**Crystals with the Heusler structure compared by lattice parameter a, elastic constant C12 and density**

For 15 crystals with the Heusler structure, the table gives lattice parameter a, elastic constant C12 and density. The values come from SevenNet-l3i5 calculations that I run in SevenNet 0.13.0.

```
crystal   a (Å)  C12 (GPa)  density (g/cm³)
AlNiCu2  5.7709        159            7.353
ZnFe2Ru  5.9177        178            8.915
GaFe2Ru  5.9410        152            8.948
Ni2CuSn  5.9707        161            9.351
Ru2SiAs  5.9994        191            9.386
TaFe2W   6.0724        222           14.134
Ni2WSn   6.1000        193           12.289
AlRu2Mo  6.1205        227            9.417
Ni2AuSn  6.1953        151           12.097
Ni2AgSn  6.1985        129            9.593
Li2TiAl  6.2229         33            2.446
MgScCu2  6.3581         79            5.074
NbAlW2   6.3902        257           12.411
Ta2IrW   6.4263        261           18.469
CuAg2Sn  6.6232        100            9.099
```

On the whole, the elastic constant C12 rises with the density: where the density is higher, the elastic constant C12 tends to be higher too. Against this tendency, Ni2AgSn has a higher density than ZnFe2Ru (9.593 g/cm³ against 8.915 g/cm³) and yet a lower elastic constant C12 (129 GPa against 178 GPa).